Crystals that contain nickel, calculated degree of spin polarisation near the Fermi level, Fermi velocity and maximum atomic spin moment

Calculated with AM05 in SIESTA: degree of spin polarisation near the Fermi level, Fermi velocity and maximum atomic spin moment for 16 crystals that contain nickel. The input structures are PBEsol relaxed structures. Mean atomic mass is not a calculated result. It follows from the formula.

| crystal | structure | degree of spin polarisation (%) | mean Fermi velocity (×10⁵ m/s) | mean atomic mass (u) | max. spin moment of an atom (μB) |
|---|---|---|---|---|---|
| MnGaNiRh | Pmmm | 3.6 | 4.2 | 72 | 3.58 |
| Co2NiPt | I4/mmm | 68.6 | 3.0 | 93 | 1.69 |
| Co2NiCu | R3m | 59.0 | 3.2 | 60 | 1.57 |
| FeCo2Ni | I4/mmm | 59.8 | 3.0 | 58 | 2.45 |
| Co2Ni | I4/mmm | 71.4 | 3.0 | 59 | 1.58 |
| MnInNiRh | Pmmm | 5.6 | 4.4 | 83 | 3.78 |
| Co2NiCu | I4/mmm | 71.3 | 2.6 | 60 | 1.58 |
| FeNi | P4/mmm | 30.1 | 4.5 | 57 | 2.49 |
| CoNi | R-3m | 70.3 | 3.4 | 59 | 1.58 |
| Co2NiAg | I4/mmm | 77.0 | 2.5 | 71 | 1.66 |
| NiPt | WC type | 74.8 | 2.4 | 127 | 0.80 |
| MnInNi2 | Heusler | 32.6 | 4.6 | 72 | 3.53 |
| ZrMnNi2 | Amm2 | 8.2 | 2.5 | 66 | 3.48 |
| VNiSi | half-Heusler | 78.6 | 1.4 | 46 | 0.79 |
| CoNiPt2 | Pmmm | 45.7 | 3.1 | 127 | 1.85 |
| FeNi3 | Cu3Au type | 58.4 | 3.3 | 58 | 2.76 |

Of all entries, MnInNiRh has the largest maximum atomic spin moment, 3.78 μB, and VNiSi the smallest maximum atomic spin moment, 0.79 μB. A higher degree of spin polarisation near the Fermi level generally goes with a smaller maximum atomic spin moment here, though not in every case. Co2NiAg and Co2NiCu (R3m) go against this: Co2NiAg has the higher degree of spin polarisation near the Fermi level (77.0 % against 59.0 %) but the larger maximum atomic spin moment (1.66 μB against 1.57 μB). The 4 crystals that contain manganese have a mean maximum atomic spin moment of 3.59 μB, the rest 1.73 μB.